**Films with (100) faces that contain iodine: surface energy and mean nearest-neighbour distance**

What follows are calculated surface energy and mean nearest-neighbour distance for 6 films with (100) faces that contain iodine. I did the calculations in MACE 0.3.16 at the MACE-MPA-0 level.

| crystal | crystal structure | film | surface energy (J/m²) | mean nearest-neighbour distance (Å) |
|---|---|---|---|---|
| Ni2PI(100) | Pmn2_1 | 5.2 Å | 0.201 | 2.274 |
| SrBiIO2(100) | Cmcm | 11.7 Å | 0.806 | 2.483 |
| RbAuI3(100) | C2/m | 5.9 Å | 0.095 | 2.872 |
| K4I2O(100) | I4/mmm | 8.0 Å | 0.198 | 2.871 |
| MgScSe2I(100) | I-4m2 | 6.4 Å | 0.374 | 2.644 |
| SrI2(100) | Pnma | 12.6 Å | 0.059 | 3.337 |

SrBiIO2(100) comes out on top in surface energy at 0.806 J/m², while SrI2(100) sits at the bottom with 0.059 J/m². As far as I can see, surface energy tends to drop as mean nearest-neighbour distance rises in this set. I'd point out SrBiIO2(100) and Ni2PI(100) as a counterexample. SrBiIO2(100) has a mean nearest-neighbour distance of 2.483 Å and Ni2PI(100) one of 2.274 Å, while their surface energies are 0.806 J/m² and 0.201 J/m², so the surface energy of SrBiIO2(100) is higher.